Here we have calculated the density and lattice parameter a for 12 crystals of space group Pca2_1, using PET-OMAD-S as the method and UPET as the program, and collected the results in a table. The mean atomic mass is listed only for comparison, since it can be found from the formula without any calculation.

| crystal | density (g/cm³) | a (Å) | mean atomic mass (u) |
|---|---|---|---|
| HfO2 | 10.665 | 5.2091 | 70.16 |
| BeSiN2 | 3.184 | 4.9824 | 16.28 |
| PdTeSe | 8.068 | 6.3628 | 104.33 |
| ZrS2 | 4.418 | 6.3540 | 51.78 |
| ZrO2 | 6.084 | 5.2534 | 41.07 |
| LiSiNO | 2.745 | 5.2017 | 16.26 |
| GaAlN2 | 4.740 | 5.4510 | 31.18 |
| ZnSnN2 | 6.510 | 5.8298 | 53.03 |
| ZrSe2 | 6.144 | 6.6415 | 83.06 |
| HfSe2 | 8.416 | 6.5903 | 112.14 |
| PdSeS | 6.088 | 5.7083 | 72.48 |
| AlBN2 | 3.498 | 4.7798 | 16.45 |

The mean atomic mass and the lattice parameter a generally go up together here: where the mean atomic mass is higher, the lattice parameter a is usually larger too. The comparison of HfO2 with ZrS2 goes against the trend. Although HfO2 has the higher mean atomic mass of the two, 70.16 u rather than 51.78 u, its lattice parameter a is smaller: 5.2091 Å against 6.3540 Å.